## Calculated band gap and electron affinity for films that contain magnesium

Listed below are 8 films that contain magnesium. Their band gap and electron affinity were calculated in SIESTA with LDA. Before these calculations, all structures were relaxed with PBEsol.

```
crystal	crystal structure	film	band gap (eV)	electron affinity (eV)
Mg2SeS(11-20)	R-3m	9.4 Å	0.908	3.90
MgZnO2(100)	Pmmn	9.0 Å	0.968	3.87
MgGeN2(100)	Pna2_1	8.2 Å	1.364	3.59
Mg5ZnO6(010)	Cmmm	6.3 Å	2.628	2.05
Mg2TeS(11-20)	P3m1	6.4 Å	2.629	3.11
Mg2BeSi3N6(110)	–	10 Å, Be at the surface	2.648	3.89
MgCdF4(100)	Cmmm	3.5 Å	2.863	4.14
MgF2(110)	–	10 Å, F at the surface	5.659	3.31
```

The largest electron affinity belongs to MgCdF4(100) at 4.14 eV, the smallest electron affinity to Mg5ZnO6(010) at 2.05 eV. Here, knowing band gap says little about electron affinity.